Table of maximum atomic spin moment and gap between filled and empty levels for zinc-doped crystals

I ran HSE06 calculations in the unnamed code for 15 zinc-doped crystals. The table gives their maximum atomic spin moment and gap between filled and empty levels. I took structures that had already been relaxed with r2SCAN.

| crystal | crystal structure | defect | max. spin moment of an atom (μB) | gap between filled and empty levels (eV) |
|---|---|---|---|---|
| MnS | I-4m2 | Zn-doped, cell of 32 atoms | 4.26 | 3.336 |
| MnAlO3 | P-1 | Zn-doped, cell of 30 atoms | 3.32 | 1.954 |
| HfSiO4 | I4_1/amd | Zn-doped, cell of 48 atoms | 0.36 | 0.765 |
| Al5HO8 | P6_3mc | Zn-doped, cell of 28 atoms | 0.26 | 0.531 |
| Ca2Ga2O5 | Ima2 | Zn-doped, cell of 36 atoms | 0.19 | 0.423 |
| BiFeO3 | R3c | Zn-doped, cell of 30 atoms | 4.11 | 0.243 |
| AlGaB4N6 | Cm | Zn-doped, cell of 72 atoms | 0.17 | 0.216 |
| GaAgO2 | Pna2_1 | Zn-doped, cell of 32 atoms | 0.29 | 0.055 |
| Ge3N4 | P6_3/m | Zn-doped, cell of 42 atoms | 0.63 | 0.000 |
| YGa2N3 | P3m1 | Zn-doped, cell of 24 atoms | 0.20 | 0.000 |
| Al2O3 | R3m | Zn-doped, cell of 35 atoms | 0.14 | 0.000 |
| SrTiO3 | I4/mcm | Zn-doped, cell of 40 atoms | 0.19 | 0.000 |
| YScAlInO6 | R3 | Zn-doped, cell of 40 atoms | 0.13 | 0.000 |
| In2Si2O7 | Fd-3m | Zn-doped, cell of 44 atoms | 0.16 | 0.000 |
| Sr2NbAlO6 | Fm-3m | Zn-doped, cell of 40 atoms | 0.15 | 0.000 |

Crystals with a larger gap between filled and empty levels mostly have a larger maximum atomic spin moment as well. It is a tendency, not a strict rule. Zn-doped Ca2Ga2O5 and Zn-doped Ge3N4 go against this. Zn-doped Ca2Ga2O5 has the larger gap between filled and empty levels, 0.423 eV against 0.000 eV. Yet its maximum atomic spin moment is smaller, 0.19 μB against 0.63 μB.